## Survey of mean nearest-neighbour distance, band gap and formation energy across crystals that contain zinc

The mean nearest-neighbour distance, band gap and formation energy tabulated here were calculated for 9 crystals that contain zinc. The calculations used MS-B86bl and were run in VASP 6.6.1. Unlike the other columns, the mean atomic mass is taken from the formula rather than from the calculations.

| crystal | structure | mean nearest-neighbour distance (Å) | mean atomic mass (u) | band gap (eV) | formation energy (eV/atom) |
|---|---|---|---|---|---|
| ZnCd2C3N6 | C2/m | 1.51 | 34 | 2.48 | 0.203 |
| Zn2Si | antifluorite | 2.54 | 53 | 0.00 | 0.187 |
| Zn2CdC3N6 | C2/m | 1.49 | 30 | 2.43 | 0.184 |
| Zn2Sn | antifluorite | 2.76 | 83 | 0.00 | 0.144 |
| Zn2Ge | antifluorite | 2.59 | 68 | 0.00 | 0.093 |
| ZnHgSeS | P3m1 | 2.44 | 94 | 0.44 | -0.360 |
| ZrZnNi4 | F-43m | 2.50 | 65 | 0.00 | -0.420 |
| Zn3Te2Se | Imm2 | 2.54 | 88 | 1.25 | -0.487 |
| MgZn2O3 | P3m1 | 1.99 | 34 | 1.39 | -1.699 |

Comparing ZrZnNi4 with Zn3Te2Se shows that similar mean nearest-neighbour distances (2.50 Å, 2.54 Å) can coexist with quite different band gaps (0.00 eV, 1.25 eV). There is a general tendency for the band gap to be smaller where the mean nearest-neighbour distance is larger, although the pattern is not strict. One departure from the trend involves Zn3Te2Se and ZrZnNi4. The mean nearest-neighbour distance is 2.54 Å for Zn3Te2Se and 2.50 Å for ZrZnNi4, whereas the band gap is 1.25 eV and 0.00 eV respectively, so the band gap of Zn3Te2Se is larger despite its larger mean nearest-neighbour distance.